Crystals that contain aluminium: calculated minimum direct gaps

The values in the table were obtained from PBE+SOC calculations in SIESTA and cover the minimum direct gaps of 10 crystals that contain aluminium. Before these calculations, the structures were relaxed with PBE. The mean atomic mass was derived from the formula of each crystal rather than calculated.

\begin{tabular}{lrrr}
\hline
crystal & structure & mean atomic mass (u) & minimum direct gap (eV) \\
\hline
AlBN2 & P3m1 & 16 & 5.040 \\
KAlF4 & I-4m2 & 24 & 6.364 \\
AlGa3O6 & Cm & 33 & 2.400 \\
Al4AsP3 & Amm2 & 34 & 1.426 \\
InAlN2 & P3m1 & 42 & 0.978 \\
AlInP2 & R3m & 51 & 1.595 \\
AlBiO3 & R3c & 57 & 2.703 \\
Al4Te2SeS & Pm & 59 & 1.506 \\
Al4Sb3As & P-43m & 69 & 0.769 \\
Al4Sb3As & Amm2 & 69 & 0.326 \\
\hline
\end{tabular}

Across the table, the mean atomic mass was generally lower for crystals whose minimum direct gap was larger. AlBiO3 did not follow this tendency. Its minimum direct gap was larger than that of Al4AsP3 (2.703 eV against 1.426 eV), yet its mean atomic mass was higher, at 57 u against 34 u. KAlF4 gave the largest minimum direct gap of all the crystals listed (6.364 eV), and Al4Sb3As (Amm2) gave the smallest minimum direct gap (0.326 eV).